We report mean nearest-neighbour distance, electron affinity, band gap and surface energy of 17 films that contain oxygen, all computed with PBEsol using the unnamed code.

| crystal | crystal structure | film | mean nearest-neighbour distance (Å) | electron affinity (eV) | band gap (eV) | surface energy (J/m²) |
|---|---|---|---|---|---|---|
| YTaO4(100) | P2_1 | 10.2 Å | 2.00 | 3.796 | 3.013 | 1.21 |
| ZnCdO2(11-20) | P3m1 | 6.8 Å | 1.96 | 4.943 | 0.912 | 0.76 |
| In2O3(010) | Pbcn | 8.3 Å | 2.10 | 5.973 | 0.415 | 1.42 |
| Sr2ZnCu2S2O2(100) | I4/mmm | 7.9 Å | 2.22 | 3.360 | 0.821 | 0.81 |
| ZnMoO4(001) | P2/c | 7.3 Å | 1.82 | 5.310 | 2.328 | 0.96 |
| Ag2SeO4(001) | Fddd | 12.5 Å | 1.85 | 5.756 | 0.540 | 0.35 |
| PbO2(010) | Pbcn | 14.8 Å | 2.13 | 7.148 | 0.160 | 0.98 |
| Li2O(010) | Pnma | 9.3 Å | 1.88 | 1.185 | 2.653 | 0.87 |
| MgTaNbO6(100) | P-42_1m | 7.1 Å | 1.91 | 5.135 | 2.796 | 1.09 |
| TiO2(001) | I4_1/amd | 12.0 Å | 1.93 | 4.799 | 1.399 | 1.19 |
| ZrTiO4(100) | I-4m2 | 9.7 Å | 1.93 | 4.025 | 2.397 | 0.80 |
| SrHfO3(100) | Pnma | 5.8 Å | 2.07 | 1.736 | 3.235 | 1.20 |
| Na3VO4(100) | I-42m | 12.5 Å | 1.91 | 2.906 | 2.513 | 0.77 |
| NiWO4(110) | P2/c | 3.5 Å | 1.88 | 6.340 | 0.234 | 0.81 |
| LiNbO3(11-20) | R3c | 10.3 Å | 1.88 | 3.846 | 3.135 | 1.11 |
| HfTiO4(001) | C2/m | 14.4 Å | 1.92 | 3.599 | 2.634 | 1.47 |
| AlBiO3(11-20) | R-3 | 7.6 Å | 1.92 | 3.353 | 2.594 | 0.81 |

Where the electron affinity is larger, the band gap is usually smaller. One departure: MgTaNbO6(100) exceeds Sr2ZnCu2S2O2(100) in electron affinity (5.135 eV against 3.360 eV), while its band gap of 2.796 eV is larger than the 0.821 eV of Sr2ZnCu2S2O2(100). Likewise, the larger electron affinity of LiNbO3(11-20) relative to Na3VO4(100) (3.846 eV vs. 2.906 eV) coincides with a larger band gap (3.135 eV vs. 2.513 eV).